This entry covers 15 crystals that contain barium. Their minimum direct gap and effective hole mass come from PBEsol calculations run in VASP.

| crystal | structure | minimum direct gap (eV) | hole mass (mₑ) |
|---|---|---|---|
| BaCaBr2F2 | R3m | 4.66 | 1.808 |
| Ba2ScTaO6 | Pmm2 | 1.25 | 1.635 |
| Ba3SrHf2O8 | Amm2 | 3.57 | 1.562 |
| CsBaBr3 | Pnma | 4.36 | 1.496 |
| BaLi2Ta2O7 | I4/mmm | 2.48 | 1.415 |
| Ba2MgI2Cl4 | I4/mmm | 3.55 | 1.276 |
| BaHfGa2O6 | P4/mmm | 2.55 | 1.154 |
| Ba3Hf2SnO9 | P-3m1 | 4.50 | 1.105 |
| Ba2CuAg3O4 | C2/m | 1.74 | 0.704 |
| Ba2HfSe4 | I4/mmm | 0.52 | 0.700 |
| BaSnS2 | P2_1/c | 1.70 | 0.398 |
| Ba3SrTe4 | Pm-3m | 1.47 | 0.352 |
| Ba3ZnP2O | P4/mmm | 0.40 | 0.297 |
| BaCaMg4Sb4 | P2/m | 0.78 | 0.229 |
| BaYbMg4Bi4 | C2/m | 0.34 | 0.072 |

Looking at the minimum direct gap, BaYbMg4Bi4 is at the low end of the table with 0.34 eV and BaCaBr2F2 at the high end with 4.66 eV. Crystals with a larger minimum direct gap mostly have a larger effective hole mass as well. Ba3Hf2SnO9 and Ba2ScTaO6 go against this: Ba3Hf2SnO9 has a minimum direct gap of 4.50 eV and Ba2ScTaO6 one of 1.25 eV, but the effective hole mass is 1.105 mₑ for Ba3Hf2SnO9 and 1.635 mₑ for Ba2ScTaO6, so that of Ba3Hf2SnO9 is smaller.